# Calculated mean nearest-neighbour distance and minimum direct gap for films that contain mercury

The table below lists 13 films that contain mercury. For each crystal it gives the mean nearest-neighbour distance and minimum direct gap. All values were calculated with PBEsol in VASP 6.6.1.

| crystal | crystal structure | film | mean nearest-neighbour distance (Å) | minimum direct gap (eV) |
|---|---|---|---|---|
| Zn2Hg2SeS3(11-20) | – | 8 Å, Se at the surface | 2.3505 | 1.385 |
| ZnCdHgTe3(010) | Imm2 | 4.5 Å | 2.6620 | 1.561 |
| MgHg2S3(11-20) | P3m1 | 4.1 Å | 2.4177 | 1.828 |
| Cd4HgTe5(11-20) | R3m | 6.9 Å | 2.7712 | 1.297 |
| ZnHgS2(11-20) | P3m1 | 7.9 Å | 2.3302 | 1.544 |
| Cd2HgSeS2(11-20) | P3m1 | 6.3 Å | 2.5060 | 1.319 |
| MgZn3Hg2O6(100) | C2 | 15.2 Å | 1.9787 | 0.442 |
| MgCdHgTe3(010) | Imm2 | 6.9 Å | 2.7652 | 1.353 |
| Hg5Te4S(100) | Imm2 | 6.8 Å | 2.6747 | 0.771 |
| Hg4TeSeS2(010) | Cm | 4.3 Å | 2.5232 | 1.241 |
| Mg4HgTe5(100) | I-4 | 15.3 Å | 2.7319 | 0.753 |
| Cd2Hg3Te4Se(100) | Imm2 | 4.6 Å | 2.6868 | 1.480 |
| Na4HgP2(11-20) | R-3m | 9.9 Å | 2.6305 | 0.850 |

Next, compare the minimum direct gap with the mean nearest-neighbour distance. In this table, the two show no clear relation. Let us start with the minimum direct gap. MgHg2S3(11-20) has the largest minimum direct gap in the table, at 1.828 eV. MgZn3Hg2O6(100) has the smallest, at 0.442 eV.